This table contains 11 crystals that contain oxygen. Their formation energy and volume per atom were not taken from experiment but calculated with r2SCAN in the unnamed plane-wave code.

| crystal | structure | formation energy (eV/atom) | volume per atom (Å³) |
|---|---|---|---|
| NbSbO4 | Cmmm | −2.05 | 13.39 |
| Sc4S3O3 | R32 | −2.80 | 15.91 |
| Zr2HfO6 | P-3m1 | −3.70 | 10.92 |
| YbZrWO6 | P4mm | −3.04 | 13.70 |
| Sr6ZrO8 | Fm-3m | −3.17 | 17.40 |
| LiZr2BiO6 | P4/mmm | −2.62 | 13.81 |
| GaBiTeO6 | P312 | −1.49 | 12.85 |
| MgTa2O6 | Amm2 | −2.90 | 17.02 |
| Cr3MoO12 | P4mm | −1.59 | 13.78 |
| MgHg7O8 | P3m1 | −0.53 | 16.69 |
| ZrSn3O8 | I-42m | −2.21 | 11.44 |

At the upper end of the range of formation energy lies MgHg7O8 with −0.53 eV/atom. At the lower end lies Zr2HfO6 with −3.70 eV/atom. In this table, the volume per atom does not follow the formation energy in any clear way. Averaged over the 5 crystals that contain zirconium, the formation energy is −2.95 eV/atom. For the other crystals the average is −1.89 eV/atom.